For 11 crystals of space group P3m1 that contain phosphorus, formation energy, volume per atom and c-axis lattice thermal conductivity at 300 K were calculated with PET-OMat-S, using UPET. The results are tabulated below. Some of these crystals exist only on paper. The calculations do not show which of them can be made.

```
crystal,formation energy (eV/atom),volume per atom (Å³),c-axis lattice thermal conductivity at 300 K (W/(m K))
Al6SbP5,-0.503,22.19,9
AlGa2As2P,-0.407,22.74,23
In2AsP,-0.223,28.04,31
Al2In2AsP3,-0.371,24.22,21
Al3Ga2InP6,-0.471,21.75,19
GaInP2,-0.289,23.64,38
Al2GaAs2P,-0.471,22.66,22
Ga3InAs2P2,-0.297,23.69,9
Al2SbP,-0.304,25.25,19
Al2InP3,-0.471,22.59,18
Al2Ga2AsP3,-0.476,21.53,35
```

Crystals with a higher formation energy mostly have a larger volume per atom as well. Compare GaInP2 and Al2In2AsP3: formation energy is -0.289 eV/atom and -0.371 eV/atom, volume per atom is 23.64 Å³ and 24.22 Å³. So GaInP2 has the higher formation energy but the smaller volume per atom. Averaged over the 8 crystals that contain aluminium, volume per atom is 22.87 Å³. Over the remaining crystals it is 25.12 Å³. Of all entries, In2AsP shows the largest volume per atom (28.04 Å³) and Al2Ga2AsP3 the smallest (21.53 Å³).